Calculations with PET-OMat-S in UPET gave the elastic constant C33 and elastic constant C44 of 10 crystals of four elements, which the table reports.

| crystal | C33 (GPa) | C44 (GPa) |
|---|---|---|
| Ga6InSb4As3 (R3m) | 98.56 | 25 |
| TaWMoN3 (R3) | 637.33 | 151 |
| ScTaSbP (P-6m2) | 151.65 | 83 |
| Al3CoNiRu (P3m1) | 348.63 | 75 |
| AlRu2BiO6 (R3) | 202.38 | 46 |
| Co2NiSiGe (P-6m2) | 300.75 | 78 |
| MnFeNi3Pt3 (P-4m2) | 259.58 | 110 |
| In4BSb2P3 (R3m) | 109.84 | 14 |
| MgCdAsCl (P3m1) | 41.19 | 12 |
| Ba2ZrTiO6 (P4mm) | 181.96 | 87 |

- Crystals with a higher elastic constant C44 tend to have a higher elastic constant C33.
- Compared with Al3CoNiRu, Ba2ZrTiO6 has a higher elastic constant C44 (87 GPa against 75 GPa) but an elastic constant C33 that is lower (181.96 GPa against 348.63 GPa). This pair runs against the tendency.
- The elastic constant C44 is highest for TaWMoN3, at 151 GPa, and lowest for MgCdAsCl, at 12 GPa.

These results do not establish that all listed crystals can be made, and some of them are known only on paper.